# Computed values of change in volume per atom and distance to the site's neighbours across point defects in crystals that contain zinc

Calculations with CHGNet 0.3.0 in the chgnet package were carried out for 21 point defects in crystals that contain zinc. The table gives the resulting change in volume per atom and distance to the site's neighbours.

```
crystal     crystal structure                                             defect  change in volume (%)  mean distance to neighbours (Å)
HfZn2             cubic Laves                                             25% Cu                  −3.6                           2.5583
Cu2ZnSnSe4                I-4                         Si-doped, cell of 32 atoms                  −2.2                           2.3377
Mg4ZnO5                  C2/m                                             25% Li                  −1.0                           2.1752
ZnCd2Te2Se               Imm2                         Cu-doped, cell of 30 atoms                  −0.9                           2.5549
Zn2HgSeS2                P3m1                         Au-doped, cell of 36 atoms                  −0.9                           2.5517
Mg5Zn2O7                 R-3m                                             20% Li                  −0.6                           2.1728
ZnO                  wurtzite                                             25% Mg                  −0.3                           1.9926
ZnCu                CsCl type                                           6.25% Fe                  −0.3                           2.5362
ZnAgPt2                P4/mmm                         Mg-doped, cell of 32 atoms                  −0.1                           2.7975
ZnAl2S4                   I-4                                             10% Ge                   0.0                           2.2973
Zn2SnO4                  Imma                          W-doped, cell of 28 atoms                   0.1                           2.1048
ZnS                      Imm2  6.25% P, +0.75% biaxial strain in the (110) plane                   0.4                           2.2963
ZnSiN2                     Cm    25% Au, +3% biaxial strain in the (11-20) plane                   0.4                           2.1726
Mg5ZnO6                  P2/m                                            8.33% N                   0.6                           2.1249
Mg2ZnCdS4                R-3m                                           6.25% Cl                   0.7                           2.8306
ZnIr2Si2                P-3m1                                           16.7% Ge                   1.3                           2.5664
ZnCu4                    I4/m                                           16.7% Au                   1.4                           2.6494
Mg3Zn2O5                 R-3m                          F-doped, cell of 40 atoms                   1.5                           2.2570
ZnAg2SiTe4                I-4                         Bi-doped, cell of 40 atoms                   2.3                           2.9920
Zn2CdO3                P6_3mc                          P-doped, cell of 36 atoms                   2.8                           2.4443
Mg7ZnO8                  Cmmm                                           14.3% Au                   6.1                           2.3074
```

No crystal in the table exceeds the change in volume per atom of Mg7ZnO8 with 14.3% Au, which is 6.1 %, and none falls below that of HfZn2 with 25% Cu, which is −3.6 %. No clear relation between the distance to the site's neighbours and the change in volume per atom can be seen in this table. Among the crystals in the table, 3 contain selenium. Their mean change in volume per atom is −1.3 %, while that of the rest is 0.6 %.